# Crystals of four elements, with calculated transverse speed of sound and bulk modulus

The transverse speed of sound and bulk modulus listed here for 17 crystals of four elements are calculated values. We obtained them with PBEsol in the unnamed plane-wave code.

\begin{tabular}{lrr}
\hline
crystal & transverse speed of sound (km/s) & bulk modulus (GPa) \\
\hline
ZrTi3Ni4Ge4 (P-43m) & 3.6 & 157.63 \\
ZnCu2SiSe4 (I-4) & 2.4 & 73.87 \\
ZrHfGe2O8 (I-4m2) & 3.7 & 208.87 \\
BeAg2SnS4 (I-4) & 2.1 & 70.78 \\
V2Fe2BiSb (P-4m2) & 2.2 & 167.25 \\
SrCaTa2O6 (P4/mmm) & 3.1 & 200.24 \\
Zr2TiZn3N6 (P31m) & 3.6 & 191.31 \\
Cs2InCuO2 (C2/m) & 1.1 & 13.49 \\
ZrTiSi2O8 (P1) & 2.5 & 11.48 \\
LuBi2ClO4 (P4/mmm) & 2.2 & 79.43 \\
Ba2ZrSnO6 (P4/mmm) & 3.8 & 157.72 \\
ZrHf2Si3N8 (P1) & 3.3 & 158.88 \\
MgAg2SiSe4 (I-42m) & 1.7 & 56.63 \\
Zn6TeSe3S2 (P2) & 2.5 & 72.67 \\
GeSn2Te2Se2 (C2/m) & 1.5 & 48.77 \\
CaBiAsO6 (P312) & 2.9 & 101.92 \\
Al2GaInP4 (Pm) & 3.5 & 80.40 \\
\hline
\end{tabular}

The transverse speed of sound ranges from 1.1 km/s for Cs2InCuO2 to 3.8 km/s for Ba2ZrSnO6. As a rule, the transverse speed of sound is higher where the bulk modulus is higher. This is a tendency, not a strict law. V2Fe2BiSb and Al2GaInP4 go against this tendency. V2Fe2BiSb has the higher bulk modulus of the two (167.25 GPa against 80.40 GPa), yet its transverse speed of sound (2.2 km/s) is lower than that of Al2GaInP4 (3.5 km/s). The 6 crystals that contain zirconium have a mean transverse speed of sound of 3.4 km/s. The others have a mean of 2.3 km/s. With bulk moduli of 79.43 GPa and 80.40 GPa, LuBi2ClO4 and Al2GaInP4 are nearly alike in this respect. Their transverse speeds of sound, however, are 2.2 km/s and 3.5 km/s.